The table lists the mean nearest-neighbour distance, density, formation energy and density of states near the Fermi level of 18 crystals that contain germanium. We calculate all values with PBEsol in VASP.

| crystal | structure | mean nearest-neighbour distance (Å) | density (g/cm³) | formation energy (eV/atom) | DOS within 0.2 eV of the Fermi level (states/eV per atom) |
|---|---|---|---|---|---|
| La2CdAu4Ge | R-3m | 2.9300 | 11.733 | -0.6021 | 0.463 |
| ScGe2SbTe2 | P4mm | 2.8985 | 6.788 | -0.3563 | 0.478 |
| Ca2GaGe | Amm2 | 2.8392 | 3.733 | -0.6309 | 0.309 |
| La2AgSi3Ge3 | Amm2 | 2.5798 | 6.052 | -0.3812 | 0.269 |
| GdCr2Ge2 | I4/mmm | 2.5417 | 8.247 | -0.3168 | 0.957 |
| TiMoSi3Ge | C2 | 2.5219 | 5.974 | -0.5289 | 0.423 |
| CeNi2Ge2 | I4/mmm | 2.5047 | 8.341 | -0.6933 | 1.381 |
| Pt2SiGe | Pmma | 2.4831 | 13.556 | -0.5342 | 0.166 |
| ZrNiPd2Ge4 | Pm | 2.4560 | 8.383 | -0.4094 | 0.480 |
| Pd2Ir2Si3Ge | Pm | 2.4213 | 10.618 | -0.6380 | 0.234 |
| CoPd3SiGe3 | Pm | 2.4039 | 8.828 | -0.4895 | 0.292 |
| MoGeS3 | P2_1/m | 2.3931 | 4.881 | -0.5409 | 0.158 |
| CoCu2GeSe4 | I-42m | 2.3456 | 5.784 | -0.1746 | 0.554 |
| Cr3GeP | P-42_1m | 2.2715 | 6.373 | 0.0739 | 0.611 |
| Ti3GeSnC3 | P4/mmm | 2.2485 | 6.160 | 0.1185 | 0.271 |
| CoGe | zinc blende | 2.2466 | 6.257 | 0.5135 | 0.617 |
| GeSn2C | Pmm2 | 2.2334 | 6.344 | 0.5976 | 0.310 |
| Si4Ge3C | Amm2 | 2.1591 | 3.926 | 0.2437 | 0.133 |

We find no clear connection between the density of states near the Fermi level and the density of these crystals. For the density of states near the Fermi level, we find a mean of 0.253 states/eV per atom among the 6 crystals that contain silicon and a mean of 0.549 states/eV per atom among the others.